Below are 20 crystals that contain sodium with their mean nearest-neighbour distance, formation energy and density, calculated with PET-OMat-S using UPET 0.3.1. Unlike the other columns, the mean atomic mass needs no calculation. The formula gives it.

```
crystal      structure  mean atomic mass (u)  mean nearest-neighbour distance (Å)  formation energy (eV/atom)  density (g/cm³)
K3NaPb8           P3m1                   150                                3.485                      -0.151            6.940
KNaInHg         P4/nmm                    94                                3.482                      -0.108            4.770
NaSrHg2        Heusler                   128                                3.389                      -0.381            7.091
NaTl             Fd-3m                   114                                3.315                      -0.123            6.733
NaSb            P2_1/c                    72                                3.085                      -0.318            3.926
K3NaAu8           P3m1                   143                                3.013                      -0.335           10.305
NaBiPI             R3m                    97                                2.957                      -0.522            5.376
NaMgCuTe2        P-4m2                    73                                2.843                      -0.490            4.302
NaAgCl2           R-3m                    50                                2.820                      -1.256            3.705
Na2Au2GePb          Cm                   120                                2.807                      -0.279            8.421
RbKNaInCl6       F-43m                    48                                2.801                      -1.779            2.661
Na2Zn3GeAs4       C222                    61                                2.718                      -0.218            4.565
Na3YCl6            R-3                    37                                2.699                      -2.184            2.232
NaPtGe3           I4mm                    87                                2.656                      -0.285            7.061
Na2CoNiAs2       P-4m2                    52                                2.591                      -0.349            4.790
Na2Ni3P2Cl2       C2/c                    39                                2.429                      -0.578            3.566
NaH          rock salt                    12                                2.415                      -0.217            1.414
NaC           I4_1/acd                    18                                1.939                       0.154            1.597
KNa2N9            C2/m                    18                                1.554                      -0.214            1.722
NaBH4         P4_2/nmc                     6                                1.431                      -0.350            1.129
```

In this set, the formation energy and the mean atomic mass seem to vary independently of each other. NaC has the highest formation energy in the table, at 0.154 eV/atom. Na3YCl6 has the lowest formation energy, at -2.184 eV/atom.